Calculated degree of spin polarisation near the Fermi level, maximum atomic spin moment and volume per atom of crystals that contain iron

Calculations with PBE in GPAW 26.7.0 were carried out for 13 crystals that contain iron, and the resulting degree of spin polarisation near the Fermi level, maximum atomic spin moment and volume per atom are collected below.

```
crystal,structure,degree of spin polarisation (%),max. spin moment of an atom (μB),volume per atom (Å³)
Fe4Ni2Cu,R-3m,67,2.7,11.8
LaFeSO2,P4/mmm,58,2.8,14.5
LaFeSe3,cubic perovskite,70,2.5,22.8
FeCoNi2,I-4m2,68,2.7,11.1
Fe3Si,Pm-3n,10,2.2,11.6
FeCoSiGe,P4mm,17,0.6,11.6
MnFeNi4Pd2,P-4m2,44,3.5,12.6
Fe6PtGe,P4/mmm,32,2.6,12.6
FeCl2,rutile,100,3.4,21.1
GaFe2B2,Cmmm,2,1.4,9.4
FeCoC2,Pmc2_1,19,2.1,8.2
Fe3Ge,P6_3/mmc,27,2.2,12.1
Fe2CoNi2Pt5,P4mm,51,2.9,13.7
```

For MnFeNi4Pd2, a maximum atomic spin moment of 3.5 μB is obtained, the largest in the table. The smallest, 0.6 μB, is obtained for FeCoSiGe. The maximum atomic spin moment and the degree of spin polarisation near the Fermi level tend to rise together, with a larger maximum atomic spin moment usually accompanied by a higher degree of spin polarisation near the Fermi level. One departure from this is found for MnFeNi4Pd2 compared with LaFeSe3. The maximum atomic spin moment is larger for MnFeNi4Pd2 (3.5 μB against 2.5 μB), but the degree of spin polarisation near the Fermi level is lower (44 % against 70 %). Another exception is given by Fe2CoNi2Pt5 and FeCoNi2. Although Fe2CoNi2Pt5 has a larger maximum atomic spin moment than FeCoNi2, 2.9 μB versus 2.7 μB, a degree of spin polarisation near the Fermi level of 51 % is computed for it, which is lower than the 68 % of FeCoNi2. The 3 crystals that contain germanium have a mean maximum atomic spin moment of 1.8 μB, the others one of 2.6 μB.